# Minimum direct gaps for crystals of two elements

The following minimum direct gaps of 11 crystals of two elements come from calculations I ran in VASP 6.6.1 with r2SCAN+rVV10. Structural relaxation was done separately, with LDA, before these runs. The mean atomic mass column comes from the formula alone, not from the calculations.

```json
[
  {"crystal": "SiO2", "structure": "P4_12_12", "minimum direct gap (eV)": 6.317, "mean atomic mass (u)": 20.03},
  {"crystal": "MgO", "structure": "zinc blende", "minimum direct gap (eV)": 4.419, "mean atomic mass (u)": 20.15},
  {"crystal": "AlN", "structure": "Pa-3", "minimum direct gap (eV)": 2.932, "mean atomic mass (u)": 20.49},
  {"crystal": "AlN", "structure": "wurtzite", "minimum direct gap (eV)": 4.990, "mean atomic mass (u)": 20.49},
  {"crystal": "TiO2", "structure": "rutile", "minimum direct gap (eV)": 2.240, "mean atomic mass (u)": 26.62},
  {"crystal": "SnO2", "structure": "rutile", "minimum direct gap (eV)": 1.842, "mean atomic mass (u)": 50.24},
  {"crystal": "SiGe", "structure": "zinc blende", "minimum direct gap (eV)": 2.485, "mean atomic mass (u)": 50.36},
  {"crystal": "K2Se3", "structure": "Cmc2_1", "minimum direct gap (eV)": 0.999, "mean atomic mass (u)": 63.02},
  {"crystal": "HfO2", "structure": "P4_2/nmc", "minimum direct gap (eV)": 5.346, "mean atomic mass (u)": 70.16},
  {"crystal": "InAs", "structure": "zinc blende", "minimum direct gap (eV)": 0.253, "mean atomic mass (u)": 94.87},
  {"crystal": "HfSe2", "structure": "P4_2/nmc", "minimum direct gap (eV)": 0.453, "mean atomic mass (u)": 112.14}
]
```

As a rule, a higher mean atomic mass goes with a smaller minimum direct gap here, with some exceptions. HfO2 goes against this. Its mean atomic mass is higher than that of TiO2 (70.16 u against 26.62 u), yet its minimum direct gap is larger (5.346 eV against 2.240 eV). Averaged over the 5 crystals that contain oxygen, the minimum direct gap is 4.033 eV. For the rest it is 2.019 eV. SiO2 has the largest minimum direct gap in the table, at 6.317 eV, and InAs the smallest, at 0.253 eV.